The table below lists 17 crystals of space group R3m with their Young's modulus, elastic constant C44 and elastic constant C11. All values were calculated with MACE-MPA-0 in MACE 0.3.16.

| crystal | Young's modulus (GPa) | C44 (GPa) | C11 (GPa) |
|---|---|---|---|
| HfWGeC | 166.6 | 46 | 288.89 |
| AlGaO3 | 251.8 | 112 | 341.98 |
| ScCdSbS | 21.8 | 11 | 42.70 |
| Si7Sn3 | 83.0 | 29 | 118.35 |
| SrNb3C6 | 144.0 | 30 | 293.60 |
| HfTi2Nb2N5 | 322.3 | 167 | 444.72 |
| Ti2NiPtSn2 | 140.7 | 53 | 202.99 |
| TiTaSiC | 161.7 | 54 | 291.06 |
| Ga2In2Sb3N | 49.5 | 15 | 76.01 |
| CoNi4Pd8Pt3 | 169.9 | 51 | 299.62 |
| YSc2Ga2N5 | 211.8 | 78 | 325.27 |
| Ti2Nb2VN5 | 330.1 | 181 | 439.42 |
| HfTiNb2Si4 | 163.7 | 110 | 200.21 |
| Ga2CS | 104.9 | 28 | 160.15 |
| HfAlWC | 201.1 | 62 | 298.78 |
| Zn3Ga2O6 | 126.5 | 49 | 213.11 |
| ErTlTeSe | 49.9 | 20 | 62.64 |

Looking at the elastic constant C11 column, the values range from 42.70 GPa for ScCdSbS up to 444.72 GPa for HfTi2Nb2N5. On the whole, a higher Young's modulus tends to come with a higher elastic constant C11. This does not hold for HfWGeC and SrNb3C6. The Young's modulus of HfWGeC is higher (166.6 GPa against 144.0 GPa), but its elastic constant C11 of 288.89 GPa is lower than the 293.60 GPa of SrNb3C6. Splitting the table helps here: the 4 crystals that contain niobium have an average elastic constant C11 of 344.49 GPa, the other crystals one of 209.35 GPa.